What follows are the calculated density of states near the Fermi level and volume per atom of 7 crystals that contain mercury. The method was r2SCAN, and the program was VASP. Unlike the other columns, the mean atomic mass is not a calculated value. It is read off the formula.

```
crystal        structure  DOS within 0.2 eV of the Fermi level (states/eV per atom)  mean atomic mass (u)  volume per atom (Å³)
CsHgSe              Cmcm                                                      1.133                   137                 38.17
Sr2HgPt              R3m                                                      0.540                   143                 36.50
HgTe           CsCl type                                                      0.777                   164                 27.27
ZnHg2TeSe2         P-3m1                                                      0.413                   125                 23.61
ZnHgAs      half-Heusler                                                      0.544                   114                 22.53
LiHg           CsCl type                                                      0.291                   104                 17.81
Hg2SnF6            P-62m                                                      0.092                    70                 16.09
```

CsHgSe has the highest density of states near the Fermi level in the table. The lowest belongs to Hg2SnF6. The volume per atom and the density of states near the Fermi level mostly move together. A larger volume per atom usually comes with a higher density of states near the Fermi level. Sr2HgPt and HgTe go against this tendency. Sr2HgPt has the larger volume per atom, 36.50 Å³ against 27.27 Å³. Yet its density of states near the Fermi level is lower, 0.540 states/eV per atom against 0.777 states/eV per atom.